Let's start with the table. It holds the maximum shift of a host atom and density of states near the Fermi level of 8 point defects in crystals that contain tantalum, all computed with r2SCAN+rVV10 in the unnamed code.

```json
[
  {"crystal": "TaMoSe4", "crystal structure": "Cm", "defect": "Mo vacancy, cell of 35 atoms", "max. shift of a host atom (Å)": 0.488, "DOS within 0.4 eV of the Fermi level (states/eV per atom)": 0.39},
  {"crystal": "TaS2", "crystal structure": "R3m", "defect": "S vacancy (site 1 of 4), cell of 23 atoms", "max. shift of a host atom (Å)": 0.325, "DOS within 0.4 eV of the Fermi level (states/eV per atom)": 0.47},
  {"crystal": "TaMo3S8", "crystal structure": "Pmm2", "defect": "O interstitial, cell of 25 atoms", "max. shift of a host atom (Å)": 0.306, "DOS within 0.4 eV of the Fermi level (states/eV per atom)": 0.21},
  {"crystal": "TaWMo2S8", "crystal structure": "Pmm2", "defect": "Mo-on-S antisite (next to 2 Mo and 1 W), cell of 24 atoms", "max. shift of a host atom (Å)": 0.305, "DOS within 0.4 eV of the Fermi level (states/eV per atom)": 0.23},
  {"crystal": "TaWSe2S2", "crystal structure": "P3m1", "defect": "W-on-Se antisite (next to 3 W), cell of 24 atoms", "max. shift of a host atom (Å)": 0.194, "DOS within 0.4 eV of the Fermi level (states/eV per atom)": 0.46},
  {"crystal": "TaNbCo6", "crystal structure": "P-6m2", "defect": "H interstitial, cell of 25 atoms", "max. shift of a host atom (Å)": 0.033, "DOS within 0.4 eV of the Fermi level (states/eV per atom)": 0.81},
  {"crystal": "Ta3Nb", "crystal structure": "Fm-3m", "defect": "Ta-on-Nb antisite, cell of 32 atoms", "max. shift of a host atom (Å)": 0.019, "DOS within 0.4 eV of the Fermi level (states/eV per atom)": 1.25},
  {"crystal": "Ta5NbN6", "crystal structure": "Pm", "defect": "Nb-on-Ta antisite (site 5 of 5), cell of 24 atoms", "max. shift of a host atom (Å)": 0.017, "DOS within 0.4 eV of the Fermi level (states/eV per atom)": 0.10}
]
```

Of all the crystals here, the Ta-on-Nb antisite in Ta3Nb has the highest density of states near the Fermi level, at 1.25 states/eV per atom, and the Nb-on-Ta antisite in Ta5NbN6 has the lowest, at 0.10 states/eV per atom. If you look for a relation between the density of states near the Fermi level and the maximum shift of a host atom here, you won't find a clear one.